**Computed density and volume per atom for crystals that contain silicon**

We calculated the density and volume per atom of 18 crystals that contain silicon with MS0 in VASP. The results are collected in the table. Unlike the other columns, the mean atomic mass requires no calculation beyond the formula.

| crystal | density (g/cm³) | volume per atom (Å³) | mean atomic mass (u) |
|---|---|---|---|
| SiCN2 (Pmn2_1) | 3.16 | 8.93 | 17.03 |
| Ca2SiGeO6 (Fm-3m) | 4.70 | 9.79 | 27.69 |
| Ba2SiGeO6 (Fm-3m) | 6.78 | 11.55 | 47.14 |
| CrSi2 (P6_222) | 5.15 | 11.63 | 36.06 |
| SiN (Pnnm) | 2.80 | 12.46 | 21.05 |
| HfCo2Si2 (I4/mmm) | 9.06 | 12.92 | 70.51 |
| NiSi2 (fluorite) | 4.87 | 13.05 | 38.29 |
| WSi2 (P6_222) | 9.99 | 13.29 | 80.00 |
| MoSi2 (P6_222) | 6.33 | 13.30 | 50.71 |
| WSi2 (I4/mmm) | 9.93 | 13.37 | 80.00 |
| Ni3PdSi8 (Pm-3m) | 5.10 | 13.77 | 42.26 |
| HfCu2Si2 (I4/mmm) | 8.70 | 13.80 | 72.35 |
| NiPd3Si8 (Pm-3m) | 5.49 | 15.18 | 50.22 |
| HfNiSi4 (R-3m) | 6.33 | 15.29 | 58.25 |
| ZrNiSi4 (R-3m) | 4.66 | 15.57 | 43.71 |
| Si5Sn2C (Cmm2) | 3.96 | 20.42 | 48.73 |
| SiSnPb2Sb4 (I-4) | 7.95 | 27.38 | 131.03 |
| SiSnPb2As4 (I-4) | 6.44 | 27.77 | 107.61 |

Among these crystals, the volume per atom is largest for SiSnPb2As4, at 27.77 Å³, and smallest for SiCN2, at 8.93 Å³. The volume per atom and the mean atomic mass tend to rise together: a larger volume per atom usually comes with a higher mean atomic mass. ZrNiSi4 and WSi2 (P6_222) run against this tendency. The volume per atom is 15.57 Å³ for ZrNiSi4 and 13.29 Å³ for WSi2 (P6_222), but the mean atomic mass of ZrNiSi4, 43.71 u, is lower than that of WSi2 (P6_222), 80.00 u. The same holds for Si5Sn2C relative to WSi2 (I4/mmm): the volume per atom is larger for Si5Sn2C (20.42 Å³ vs. 13.37 Å³), whereas the mean atomic mass is lower (48.73 u vs. 80.00 u).

The calculations leave open whether all of these crystals can be made. Some of them have only been proposed on paper.